**Computed density and mean nearest-neighbour distance for crystals that contain magnesium**

I computed the density and mean nearest-neighbour distance for 9 crystals that contain magnesium with PET-MAD-S 1.6, using UPET 0.3.1, and collect the results in the following table. The mean atomic mass is not a result of my calculations. It follows directly from the formula.

| crystal | structure | density (g/cm³) | mean nearest-neighbour distance (Å) | mean atomic mass (u) |
|---|---|---|---|---|
| Mg2Bi | Amm2 | 5.573 | 3.16 | 85.9 |
| LaMgAg2 | Heusler | 6.677 | 3.13 | 94.7 |
| MgZn3HgTe5 | R3m | 5.698 | 2.68 | 105.9 |
| Mg2CdHgSe4 | Pmm2 | 5.069 | 2.60 | 84.7 |
| MgSnAs2 | R3m | 4.364 | 2.58 | 73.2 |
| Mg2AlAgS4 | I-42m | 2.940 | 2.35 | 39.0 |
| MgHg2O3 | P-3m1 | 10.376 | 2.29 | 78.9 |
| Mg3Al2N4 | C2/c | 3.110 | 1.97 | 20.3 |
| MgCO3 | R-3c | 3.017 | 1.45 | 16.9 |

I find the highest density for MgHg2O3 (10.376 g/cm³) and the lowest for Mg2AlAgS4 (2.940 g/cm³). Crystals with a higher density mostly have a higher mean atomic mass as well. The tendency does not hold for MgHg2O3 and Mg2Bi: although the density of MgHg2O3 (10.376 g/cm³) is higher than that of Mg2Bi (5.573 g/cm³), the mean atomic mass of MgHg2O3 (78.9 u) is lower than that of Mg2Bi (85.9 u). Density is mean atomic mass over volume per atom. The mean mass is higher for Mg2Bi, but its volume per atom of 25.6 Å³ exceeds the 12.6 Å³ of MgHg2O3 by enough to make Mg2Bi less dense. I average the density separately: 7.048 g/cm³ for the 3 crystals that contain mercury, and 4.280 g/cm³ for the rest.